For 7 films that contain silicon, the mean nearest-neighbour distance, work function and surface energy given below were obtained from r2SCAN calculations performed in the unnamed plane-wave code.

```
crystal,crystal structure,film,mean nearest-neighbour distance (Å),work function (eV),surface energy (J/m²)
WMoSi2Ge2(010),Amm2,9.2 Å,2.534,4.32,2.043
TiSi(110),Pnma,4.7 Å,2.460,4.42,1.874
ThOsSi3(100),I4mm,10.5 Å,2.501,4.13,1.595
PtSi(110),Pnma,9.1 Å,2.368,4.86,1.532
NiSi2(311),fluorite,14.6 Å,2.290,4.97,1.399
ThAu2Si2(100),I4/mmm,6.5 Å,2.597,4.41,1.240
BaPtSi3(100),I4mm,6.6 Å,2.623,3.62,0.892
```

Crystals with a larger mean nearest-neighbour distance tend to have a smaller work function. ThAu2Si2(100) and ThOsSi3(100) depart from this tendency. ThAu2Si2(100) has the larger mean nearest-neighbour distance (2.597 Å against 2.501 Å), yet its work function (4.41 eV) is larger than that of ThOsSi3(100) (4.13 eV).